# Crystals that contain ruthenium: density of states near the Fermi level and volume per atom

We calculated the density of states near the Fermi level and volume per atom of 8 crystals that contain ruthenium with PBEsol, using the unnamed plane-wave code, and collect the values below.

| crystal | DOS within 0.2 eV of the Fermi level (states/eV per atom) | volume per atom (Å³) |
|---|---|---|
| MnAlRu2 (Heusler) | 0.3 | 12.9 |
| Al3NiRu (I4mm) | 0.3 | 13.0 |
| ZrNb2RuN4 (P-6m2) | 0.5 | 10.6 |
| Al6CoNiRu (Imm2) | 0.6 | 15.4 |
| Ti2IrRuSi4 (Pm) | 0.6 | 13.8 |
| Ru2SiGe (P2_1/m) | 0.7 | 13.9 |
| CoRu (R-3m) | 1.3 | 11.9 |
| CoRu (CsCl type) | 1.7 | 12.0 |

Across the table, the density of states near the Fermi level and the volume per atom vary without a clear connection. Averaged over the 3 crystals that contain cobalt, the density of states near the Fermi level is 1.2 states/eV per atom. The remaining crystals average 0.5 states/eV per atom.